## Minimum direct gaps of crystals of space group P-31m

For 8 crystals of space group P-31m, minimum direct gaps were calculated with LDA, using FLEUR. The table gives the results. All crystals were relaxed with PBE+D3(BJ) first. Mean atomic masses come from the formulas, not from the calculations.

| crystal | mean atomic mass (u) | minimum direct gap (eV) |
|---|---|---|
| Pt2SnS6 | 77.91 | 0.9 |
| BiCl3 | 78.83 | 2.8 |
| ScI3 | 106.41 | 2.0 |
| BiBr3 | 112.17 | 2.4 |
| AsI3 | 113.91 | 1.9 |
| YI3 | 117.40 | 2.6 |
| SbI3 | 125.62 | 1.7 |
| BiI3 | 147.42 | 2.1 |

Across these crystals, minimum direct gap does not follow mean atomic mass in any clear way. Pt2SnS6 and BiCl3 have nearly the same mean atomic mass, 77.91 u and 78.83 u. Their minimum direct gap differs clearly: 0.9 eV against 2.8 eV.